Calculated band gaps of crystals that contain zinc

Listed below are the band gaps of 9 crystals that contain zinc, as calculated with HSEsol in VASP 6.6.1. For the crystal structures, a prior relaxation with PBEsol was used. The mean atomic mass is not a result of the calculations. It follows directly from the chemical formula.

| crystal | structure | mean atomic mass (u) | band gap (eV) |
|---|---|---|---|
| ZnHgTeSe | Pmm2 | 118 | 0.57 |
| ZnCdO2 | P-4m2 | 52 | 1.34 |
| MgZn6CdO8 | Cm | 41 | 2.38 |
| ZnSe2 | Pa-3 | 74 | 1.60 |
| ZnSe | rock salt | 72 | 0.00 |
| Mg3ZnO4 | Cmmm | 25 | 5.15 |
| Zn6Se5S | P3m1 | 68 | 2.45 |
| Zn2Cd3Te2S3 | Cm | 82 | 1.47 |
| Mg3ZnO4 | R-3m | 25 | 5.07 |

Crystals with a higher mean atomic mass mostly have a smaller band gap, though not every pair follows this. Not every pair follows this. ZnSe2 has a higher mean atomic mass than ZnCdO2, 74 u against 52 u, yet its band gap is larger: 1.60 eV against 1.34 eV. For the crystals that contain magnesium, 3 in number, the mean band gap is 4.20 eV. The rest come to 1.24 eV. Calculations of this kind do not show whether all of these crystals can be made. Some of them exist only on paper.